Calculations with PBE in VASP 6.6.1 were carried out for 14 crystals that contain rubidium, and the resulting density and volume per atom are collected in the table. No calculation is needed for the mean atomic mass, which is fixed by the formula of each crystal.

```
crystal                    density (g/cm³)  mean atomic mass (u)  volume per atom (Å³)
RbIr (Fd-3m)                         9.480                   139                  24.3
RbHgH3 (cubic perovskite)            6.465                    58                  14.8
RbWF3 (cubic perovskite)             5.931                    65                  18.3
RbTe4 (P-6c2)                        5.226                   119                  37.9
RbAg4 (P-62m)                        4.828                   103                  35.6
Rb2NbSb2 (I4/mmm)                    4.664                   101                  36.1
Rb2NbTlF6 (Fm-3m)                    4.455                    58                  21.7
RbGe2 (I4_1/amd)                     4.122                    77                  31.0
RbP3 (Cu3Au type)                    3.557                    45                  20.8
RbGeN (P4/nmm)                       3.261                    57                  29.2
RbBr (I4mm)                          3.190                    83                  43.0
Rb2Ag3 (P6/mmm)                      3.165                    99                  51.9
Rb4O (I4/m)                          2.688                    72                  44.2
RbNa2 (P4_2/nmc)                     1.300                    44                  56.0
```

The lowest density is obtained for RbNa2 (1.300 g/cm³) and the highest density for RbIr (9.480 g/cm³). A higher density mostly goes together with a smaller volume per atom in this table. Exceptions exist, such as RbTe4 compared with RbP3. The density of RbTe4 (5.226 g/cm³) is higher than that of RbP3 (3.557 g/cm³), but its volume per atom (37.9 Å³) is larger than 20.8 Å³. Although the atoms of RbTe4 take up more room than those of RbP3, RbTe4 has the higher density. The reason is the mean atomic mass, which is 119 u for RbTe4 and 45 u for RbP3, and density is that mass divided by the volume per atom.